Screening results: bulk modulus and shear modulus for crystals that contain yttrium

This table brings together the bulk modulus and shear modulus of 7 crystals that contain yttrium. The numbers come from calculations with PBEsol in the unnamed code.

```
crystal      structure  bulk modulus (GPa)  shear modulus (GPa)
YSn3        Cu3Au type               65.11                21.13
NaY2CuS4          Cmcm               57.15                32.22
Y3Sc2InAs6        P3m1               83.67                43.19
YScSb           P4/nmm               76.35                44.77
YNi2Si2         I4/mmm              148.65                74.95
Lu5Y2GaN8       P4/mmm              178.55               134.02
Y2Sc3N5           Immm              191.94               143.37
```

Y2Sc3N5 stands out with the highest bulk modulus in the table (191.94 GPa), and NaY2CuS4 has the lowest bulk modulus (57.15 GPa). The shear modulus and the bulk modulus follow each other fairly well. A higher shear modulus usually means a higher bulk modulus. Compare NaY2CuS4 with YSn3: the shear modulus is higher for NaY2CuS4 (32.22 GPa against 21.13 GPa), while the bulk modulus is lower (57.15 GPa against 65.11 GPa).